The table below lists Debye temperature, lattice parameter b, bulk modulus and lattice parameter c for 8 crystals of space group Imm2 that contain oxygen, all calculated with PET-OMat-S in UPET.

| crystal | elastic Debye temperature (K) | b (Å) | bulk modulus (GPa) | c (Å) |
|---|---|---|---|---|
| TaNbAl2O8 | 580.58 | 6.540 | 205.6 | 5.9796 |
| TaNbV2O8 | 544.84 | 6.714 | 201.0 | 6.1671 |
| Hf2SiSnO8 | 527.17 | 6.708 | 202.3 | 6.2192 |
| Hf2SiPbO8 | 438.98 | 6.782 | 187.2 | 6.3021 |
| VMoSn2O8 | 542.13 | 6.661 | 195.5 | 6.3997 |
| CrOsW2O12 | 554.30 | 7.674 | 145.4 | 7.6277 |
| TiWO4 | 299.21 | 6.330 | 113.6 | 8.8927 |
| NbVO4 | 344.89 | 6.338 | 104.0 | 9.0307 |

The highest Debye temperature in the table belongs to TaNbAl2O8 at 580.58 K, and the lowest to TiWO4 at 299.21 K. Mostly, the crystals with a larger lattice parameter c show a lower Debye temperature. An exception shows up with CrOsW2O12, whose lattice parameter c of 7.6277 Å is larger than that of Hf2SiSnO8 (6.2192 Å). Its Debye temperature, 554.30 K, is nonetheless higher than the 527.17 K of Hf2SiSnO8.